This entry collects volume per atom and net spin moment per atom of 9 crystals that contain manganese, each obtained with rVV10 in VASP.

| crystal | structure | volume per atom (Å³) | net moment per atom (μB) |
|---|---|---|---|
| MnAlCl2O2 | Pmm2 | 15.8 | 0.7 |
| MnCoNiSn | F-43m | 14.0 | 1.2 |
| MnCl2 | P4/mmm | 28.1 | 1.6 |
| MnCl2 | CdI2 type | 22.7 | 1.7 |
| MnCl2 | R-3m | 22.6 | 0.0 |
| MnCrAl2Cl4O4 | Fmm2 | 15.7 | 0.6 |
| MnFeH4O4 | P2/m | 8.7 | 0.9 |
| Mn2PI | P3m1 | 24.3 | 0.0 |
| Mn2PCl | P3m1 | 20.9 | 0.1 |

In this set, net spin moments per atom and volumes per atom vary without any clear connection. Averaged over the 3 crystals that contain oxygen, the volume per atom is 13.4 Å³, compared with 22.1 Å³ for the rest.